This memo covers 10 arsenic-doped crystals that contain sulfur. Their substitution energy and density of states near the Fermi level come from PBE+D3(BJ) calculations run in GPAW 26.7.0 and are given in the table that follows.

```json
[
  {"crystal": "TaS2", "crystal structure": "P6_3/mmc", "defect": "As-doped, cell of 24 atoms", "substitution energy (eV)": 2.35, "DOS within 0.4 eV of the Fermi level (states/eV per atom)": 0.65},
  {"crystal": "TaNbSe2S2", "crystal structure": "P3m1", "defect": "As-doped, cell of 24 atoms", "substitution energy (eV)": 2.08, "DOS within 0.4 eV of the Fermi level (states/eV per atom)": 0.60},
  {"crystal": "TiWTe2S2", "crystal structure": "P-6m2", "defect": "As-doped, cell of 24 atoms", "substitution energy (eV)": 0.21, "DOS within 0.4 eV of the Fermi level (states/eV per atom)": 0.46},
  {"crystal": "NbMoS4", "crystal structure": "P-6m2", "defect": "As-doped, cell of 24 atoms", "substitution energy (eV)": 2.26, "DOS within 0.4 eV of the Fermi level (states/eV per atom)": 0.40},
  {"crystal": "NbMoSe3S", "crystal structure": "P3m1", "defect": "As-doped, cell of 36 atoms", "substitution energy (eV)": 2.18, "DOS within 0.4 eV of the Fermi level (states/eV per atom)": 0.40},
  {"crystal": "TaPtSeS3", "crystal structure": "P3m1", "defect": "As-doped, cell of 24 atoms", "substitution energy (eV)": 0.87, "DOS within 0.4 eV of the Fermi level (states/eV per atom)": 0.38},
  {"crystal": "MoSnS4", "crystal structure": "Pmmn", "defect": "As-doped, cell of 24 atoms", "substitution energy (eV)": 1.20, "DOS within 0.4 eV of the Fermi level (states/eV per atom)": 0.37},
  {"crystal": "ZrMoS4", "crystal structure": "P-6m2", "defect": "As-doped, cell of 24 atoms", "substitution energy (eV)": 2.50, "DOS within 0.4 eV of the Fermi level (states/eV per atom)": 0.30},
  {"crystal": "Pt2TeS3", "crystal structure": "P3m1", "defect": "As-doped, cell of 24 atoms", "substitution energy (eV)": 0.33, "DOS within 0.4 eV of the Fermi level (states/eV per atom)": 0.30},
  {"crystal": "TiS2", "crystal structure": "CdI2 type", "defect": "As-doped, cell of 27 atoms", "substitution energy (eV)": 2.00, "DOS within 0.4 eV of the Fermi level (states/eV per atom)": 0.30}
]
```

Group the rows into the 3 crystals that contain tantalum and the rest. The first group has a mean density of states near the Fermi level of 0.54 states/eV per atom, the second a mean of 0.36 states/eV per atom. In this table, substitution energy and density of states near the Fermi level show no clear relation to each other.

The defects are neutral, and their energies are for atoms exchanged with the pure elements.